**Computed values: net spin moment per atom and density of states near the Fermi level of crystals of space group Fm-3m**

In this example, the unnamed code and r2SCAN were used to calculate the net spin moment per atom and density of states near the Fermi level for 7 crystals of space group Fm-3m, and the results are collected in the table below. These calculations start from structures that had already been relaxed with PBE.

| crystal | net moment per atom (μB) | DOS within 0.2 eV of the Fermi level (states/eV per atom) |
|---|---|---|
| CoCu3 | 0.49 | 0.44 |
| Ni8CN | 0.42 | 1.32 |
| La2CoSnO6 | 0.30 | 0.60 |
| La2TiCoO6 | 0.30 | 0.47 |
| Cs2MoCl6 | 0.22 | 0.77 |
| Cs2ZnMoF6 | 0.20 | 0.77 |
| Sr2MgReO6 | 0.10 | 0.33 |

Among these crystals, CoCu3 has the largest net spin moment per atom (0.49 μB). The smallest value, 0.10 μB, is found for Sr2MgReO6. In this set of crystals, the net spin moment per atom does not tell us much about the density of states near the Fermi level. The two show no clear connection.